Calculations with PW91, run in VASP, provide the volume per atom and formation energy of the 9 crystals that contain niobium listed below.

| crystal | structure | volume per atom (Å³) | formation energy (eV/atom) |
|---|---|---|---|
| Ca2ScNbO6 | P4/mmm | 13.3 | -3.033 |
| TaNbO5 | Pm | 14.3 | -2.775 |
| Ta2NbN3 | P-6 | 11.7 | -1.176 |
| NbN | WC type | 11.2 | -1.111 |
| NbP | rock salt | 16.5 | -0.610 |
| Nb6AlIr | Pm-3 | 17.5 | -0.326 |
| Nb6AlIn | Pm-3 | 18.2 | -0.082 |
| NbRh | NiAs type | 18.2 | -0.063 |
| TaNb3W4 | Cmmm | 17.1 | -0.031 |

A larger volume per atom is usually accompanied by a higher formation energy in this table. Not every pair follows the trend. Ca2ScNbO6, whose volume per atom is larger than that of NbN (13.3 Å³ versus 11.2 Å³), has a formation energy of -3.033 eV/atom, which is lower than the -1.111 eV/atom found for NbN. Similarly, whereas Nb6AlIn has a larger volume per atom than TaNb3W4 (18.2 Å³ and 17.1 Å³ respectively), the formation energy of Nb6AlIn is lower than that of TaNb3W4, with values of -0.082 eV/atom and -0.031 eV/atom.